## Calculated distance to the site's neighbours and change in volume per atom for silicon-doped crystals

The table listed the distance to the site's neighbours and change in volume per atom of 9 silicon-doped crystals, calculated with PBEsol in VASP.

```
crystal      crystal structure                      defect  mean distance to neighbours (Å)  change in volume (%)
GaIn3N4                     Pm  Si-doped, cell of 32 atoms                             1.81                  -0.7
MgAlInO4                  Imma  Si-doped, cell of 28 atoms                             1.82                  -3.2
Ga2In2SbAs3                R3m  Si-doped, cell of 32 atoms                             2.47                   0.3
AlInP2                    P3m1  Si-doped, cell of 36 atoms                             2.49                   0.4
InAlSb2                   P3m1  Si-doped, cell of 36 atoms                             2.52                  -1.5
ZnCu2GeTe4               I-42m  Si-doped, cell of 32 atoms                             2.57                  -0.6
AlGaIn2Sb4                Pmm2  Si-doped, cell of 32 atoms                             2.64                   0.8
ScP                  rock salt  Si-doped, cell of 32 atoms                             2.67                   0.5
SrO                  rock salt  Si-doped, cell of 32 atoms                             2.83                   5.2
```

A larger distance to the site's neighbours mostly went together with a larger change in volume per atom. Compared with Si-doped Ga2In2SbAs3, Si-doped InAlSb2 had a larger distance to the site's neighbours, 2.52 Å against 2.47 Å, but a smaller change in volume per atom, -1.5 % against 0.3 %, contrary to the tendency.